**Minimum direct gap and formation energy of crystals of four elements**

We used GPAW with PBE to calculate the minimum direct gap and formation energy of 10 crystals of four elements. The table shows the values. The mean atomic mass is not a calculated result. It follows from the formula.

| crystal | structure | minimum direct gap (eV) | mean atomic mass (u) | formation energy (eV/atom) |
|---|---|---|---|---|
| SrZr2PbO6 | Amm2 | 3.6 | 57.3 | -2.87 |
| LaNbSi2O8 | I-4m2 | 2.4 | 34.7 | -2.72 |
| Na2TaNbO6 | R-3 | 2.3 | 41.6 | -2.57 |
| HfAl2PbO6 | Imm2 | 3.3 | 53.6 | -2.54 |
| Mg2SiSnO6 | R3 | 3.6 | 29.1 | -2.33 |
| CsSnPbBr5 | Fmmm | 2.7 | 107.3 | -1.21 |
| Na2TaNbN4 | C2/m | 1.2 | 47.0 | -0.84 |
| Sn2PbTe2Se | P3m1 | 0.2 | 129.8 | -0.36 |
| AlGaSbP | P3m1 | 0.2 | 62.4 | -0.29 |
| LiCuB2C2 | P-3m1 | 1.1 | 19.4 | -0.07 |

Crystals that contain oxygen (5 of them) have a mean minimum direct gap of 3.0 eV, compared with 1.1 eV for the others. In general, a larger minimum direct gap goes with a lower formation energy, with some exceptions. An exception is Mg2SiSnO6. Its minimum direct gap is larger than that of LaNbSi2O8 (3.6 eV against 2.4 eV), but its formation energy is higher: -2.33 eV/atom against -2.72 eV/atom.